# Table of surface energy, electron affinity and band gap for films that contain potassium

The surface energy, electron affinity and band gap given below were computed for 7 films that contain potassium at the LDA level, with VASP used for all runs.

| crystal | crystal structure | film | surface energy (J/m²) | electron affinity (eV) | band gap (eV) |
|---|---|---|---|---|---|
| KMo3S3(0001) | P6_3/m | 8.8 Å | 1.3 | 4.502 | 0.17 |
| K3Sb(110) | Fm-3m | 8.7 Å | 0.4 | 2.885 | 0.20 |
| K2Se3(110) | Cmc2_1 | 17.9 Å | 0.3 | 3.657 | 0.78 |
| CsKO(110) | half-Heusler | 11.7 Å | 0.2 | 1.387 | 1.15 |
| K2PtS2(010) | Immm | 6.9 Å | 0.5 | 2.803 | 1.32 |
| KNaH2(110) | P4/mmm | 15.4 Å | 0.2 | 1.463 | 2.36 |
| K2BrCl(10-10) | R-3m | 6.4 Å | 0.4 | 1.842 | 3.59 |

A larger electron affinity mostly goes together with a higher surface energy in this table. An exception is found for K2Se3(110) and K2PtS2(010): K2Se3(110) has the larger electron affinity of the two (3.657 eV against 2.803 eV), yet its surface energy is lower (0.3 J/m² against 0.5 J/m²).